Crystals of space group R3 compared by formation energy and band gap

For 12 crystals of space group R3, the table gives formation energy and band gap as calculated with LDA in Quantum ESPRESSO. Unlike the other columns, the mean atomic mass comes from the formula, not from the calculations.

| crystal | formation energy (eV/atom) | mean atomic mass (u) | band gap (eV) |
|---|---|---|---|
| Zr3Hf3C2N2 | -1.246 | 86.12 | 0.0 |
| Li2NbOsS6 | -0.787 | 48.94 | 0.0 |
| Fe6RuOsC8 | 0.466 | 45.15 | 0.2 |
| Sr3Ga3Si2GeH3 | -0.557 | 50.32 | 0.2 |
| AlGa2InS6 | -0.792 | 47.36 | 1.0 |
| Li2NbBiO6 | -2.101 | 41.18 | 1.6 |
| CsHgAs3O6 | -1.289 | 59.48 | 1.6 |
| ScIn3O6 | -2.395 | 48.54 | 2.3 |
| Ga3InO6 | -2.106 | 42.00 | 2.4 |
| Sc2TiZnO6 | -3.329 | 29.92 | 3.2 |
| SrSc2TiO6 | -3.651 | 32.14 | 3.5 |
| Sc2AlGaO6 | -3.342 | 28.26 | 4.4 |

A tendency is clear: where the formation energy is higher, the band gap is mostly smaller. Against the trend, the band gap of Fe6RuOsC8 (0.2 eV) is larger than that of Zr3Hf3C2N2 (0.0 eV), even though the formation energy of Fe6RuOsC8 is higher, 0.466 eV/atom against -1.246 eV/atom. The 4 crystals that contain scandium have a mean band gap of 3.4 eV, the others one of 0.9 eV.

These calculations say nothing about whether each crystal can be made, and a few exist only on paper.